## Longitudinal speed of sound, Debye temperature and maximum zone-centre phonon frequency without LO shift of crystals of space group C2/c

For 11 crystals of space group C2/c I computed the longitudinal speed of sound, Debye temperature and maximum zone-centre phonon frequency without LO shift with SevenNet-0. The calculations were carried out in SevenNet, and the table summarizes the results.

| crystal | longitudinal speed of sound (km/s) | elastic Debye temperature (K) | max. phonon at Γ, no LO shift (cm⁻¹) |
|---|---|---|---|
| CsLuC2O6 | 3.6 | 232 | 1509.71 |
| Li6Hf2Se7 | 3.6 | 241 | 300.86 |
| InAuO3 | 3.6 | 269 | 538.10 |
| Pd4B3 | 4.8 | 289 | 536.68 |
| Ba2TeO5 | 4.4 | 295 | 665.39 |
| CdSi2SnO6 | 5.2 | 390 | 967.70 |
| Sr2TeO5 | 5.3 | 398 | 677.77 |
| ZnCdSi2O6 | 5.4 | 428 | 987.22 |
| Ca2TeO5 | 5.9 | 461 | 686.13 |
| SrZnSi2O6 | 6.3 | 503 | 1008.47 |
| Co4B3 | 7.3 | 600 | 711.60 |

The calculated Debye temperature is lowest for CsLuC2O6, with 232 K, and highest for Co4B3, with 600 K. On the whole, the Debye temperature rises with the longitudinal speed of sound: where the longitudinal speed of sound is higher, the Debye temperature is mostly higher too. An exception is Pd4B3: its longitudinal speed of sound of 4.8 km/s is higher than that of Ba2TeO5 (4.4 km/s), but its Debye temperature is lower, 289 K compared with 295 K. The series Ca2TeO5 461 K, Sr2TeO5 398 K, Ba2TeO5 295 K differs only in one element, taken down a group, and the Debye temperature falls monotonically along it.